# Minimum optical phonon frequency, maximum zone-centre phonon frequency without LO shift and volume per atom of crystals of space group R3m

Calculations with Stillinger-Weber in LAMMPS provide the minimum optical phonon frequency, maximum zone-centre phonon frequency without LO shift and volume per atom of the 12 crystals of space group R3m shown in the table below.

| crystal | min. optical phonon at Γ (cm⁻¹) | max. phonon at Γ, no LO shift (cm⁻¹) | volume per atom (Å³) |
|---|---|---|---|
| Zn7Se2S5 | 35 | 465.8 | 20.666 |
| Zn2SeS | 98 | 445.6 | 21.426 |
| Zn2CdHgS4 | 49 | 451.1 | 22.230 |
| Zn8TeSe7 | 26 | 332.4 | 23.593 |
| ZnCdSe2 | 74 | 317.9 | 25.079 |
| Zn5Te2Se3 | 39 | 321.4 | 25.099 |
| ZnHgSe2 | 56 | 316.8 | 25.274 |
| Cd3Hg2Se3S2 | 35 | 360.6 | 26.646 |
| Hg5TeSe2S2 | 26 | 335.9 | 27.813 |
| Zn2Hg3Te4Se | 24 | 288.6 | 30.153 |
| ZnHg7Te5Se3 | 15 | 265.8 | 30.849 |
| CdHg4Te4Se | 24 | 201.2 | 32.589 |

As a rule, though with some exceptions, the crystals with a higher maximum zone-centre phonon frequency without LO shift are those with a smaller volume per atom. Cd3Hg2Se3S2 departs from this trend. Its maximum zone-centre phonon frequency without LO shift is higher than that of ZnCdSe2 (360.6 cm⁻¹ against 317.9 cm⁻¹), yet its volume per atom is larger (26.646 Å³ against 25.079 Å³). The comparison of Hg5TeSe2S2 with Zn5Te2Se3 likewise departs from the trend. Here Hg5TeSe2S2 exhibits the higher maximum zone-centre phonon frequency without LO shift (335.9 cm⁻¹ versus 321.4 cm⁻¹), yet its volume per atom of 27.813 Å³ is larger than the 25.099 Å³ found for Zn5Te2Se3. The volume per atom ranges from 20.666 Å³ for Zn7Se2S5 to 32.589 Å³ for CdHg4Te4Se.